**Table of density and lattice parameter a: crystals of space group Cmmm that contain oxygen**

For 8 crystals of space group Cmmm that contain oxygen, the density and lattice parameter a were calculated with LAK using VASP, and the table gives the results.

```
crystal,density (g/cm³),a (Å)
Bi4TeSO4,8.8,5.6150
HfSnO4,8.0,6.7951
TaAlO4,7.2,6.4096
LaTaO4,7.0,7.2908
YTaO4,6.8,6.9598
ScTaO4,6.6,6.7073
ScSbO4,5.3,6.6387
ZrSiO4,4.9,6.3661
```

Sorting by the lattice parameter a leaves the density without a clear pattern. With almost equal lattice parameters a of 6.4096 Å and 6.3661 Å, the crystals TaAlO4 and ZrSiO4 still differ in density, at 7.2 g/cm³ and 4.9 g/cm³.